Calculated transverse speed of sound, longitudinal speed of sound, elastic constant C13 and maximum atomic spin moment for crystals that contain manganese

Listed here are 12 crystals that contain manganese together with their transverse speed of sound, longitudinal speed of sound, elastic constant C13 and maximum atomic spin moment, each obtained from a PBEsol calculation in the unnamed code.

```
crystal    structure  transverse speed of sound (km/s)  longitudinal speed of sound (km/s)  C13 (GPa)  max. spin moment of an atom (μB)
Mn2FeP6C6      P-31m                             3.171                                 6.9      79.56                              1.87
Mn2ZnO6        P-31m                             3.698                                 7.0     100.91                              1.92
Mn3Ge2Pb      P6/mmm                             3.018                                 5.2      72.85                              2.02
YMnAl         P4/nmm                             2.596                                 5.1      57.28                              2.33
Mn3CdGe2      P6/mmm                             2.888                                 5.1      91.33                              2.33
CaLa2MnO6        R-3                             2.825                                 5.7      81.59                              2.50
MnCoF6           R-3                             2.981                                 4.4      26.67                              2.57
MnNiF6           R-3                             3.083                                 4.7      32.80                              2.58
Mn2ZnNi       P4/mmm                             2.826                                 5.4     132.86                              3.10
Mn4Co3Pd      P4/mmm                             3.354                                 6.1     152.29                              3.38
MnFe2Pt5      I4/mmm                             2.413                                 4.6     181.86                              3.57
MgMnC2O6         R-3                             3.974                                 7.3      67.88                              4.16
```

At 7.3 km/s, the longitudinal speed of sound of MgMnC2O6 is the highest listed, whereas that of MnCoF6, at 4.4 km/s, is the lowest. On the whole, the longitudinal speed of sound follows the transverse speed of sound. Where the transverse speed of sound is higher, the longitudinal speed of sound is usually higher too. Among the crystals that break the pattern are MnNiF6 and CaLa2MnO6, where a higher transverse speed of sound for MnNiF6 (3.083 km/s against 2.825 km/s) goes with a lower longitudinal speed of sound (4.7 km/s against 5.7 km/s). MnCoF6 and YMnAl likewise run against the tendency, since MnCoF6 combines the higher transverse speed of sound of the two, 2.981 km/s versus 2.596 km/s, with a longitudinal speed of sound of 4.4 km/s that is lower than the 5.1 km/s found for YMnAl. The 3 crystals that contain oxygen have a mean longitudinal speed of sound of 6.7 km/s, while the remaining ones average 5.3 km/s.